# A table of minimum direct gap and ionisation energy for films with (10-10) faces

The table below lists the minimum direct gap and ionisation energy of 7 films with (10-10) faces, all calculated with PBEsol in Quantum ESPRESSO.

| crystal | crystal structure | film | minimum direct gap (eV) | ionisation energy (eV) |
|---|---|---|---|---|
| YF3(10-10) | P-3m1 | 10.2 Å | 7.047 | 8.90 |
| SiO2(10-10) | R32 | 4.6 Å | 3.681 | 7.16 |
| SiC(10-10) | P6_3mc | 10.7 Å, H-capped | 2.459 | 4.99 |
| ZnTe(10-10) | P6_3mc | 11.1 Å | 1.304 | 5.12 |
| CdSe(10-10) | wurtzite | 14.9 Å | 0.989 | 5.66 |
| Ge(10-10) | P6_3/mmc | 10.4 Å, H-capped | 0.649 | 4.28 |
| MgPb3S4(10-10) | R-3m | 3.5 Å | 0.228 | 4.34 |

A tendency can be seen for the minimum direct gap to be larger in crystals whose ionisation energy is higher. CdSe(10-10) and SiC(10-10) run against this tendency: the ionisation energy of CdSe(10-10) is higher (5.66 eV against 4.99 eV), yet its minimum direct gap is smaller (0.989 eV against 2.459 eV). With 7.047 eV, YF3(10-10) shows the largest minimum direct gap of the set, whereas MgPb3S4(10-10), at 0.228 eV, shows the smallest minimum direct gap.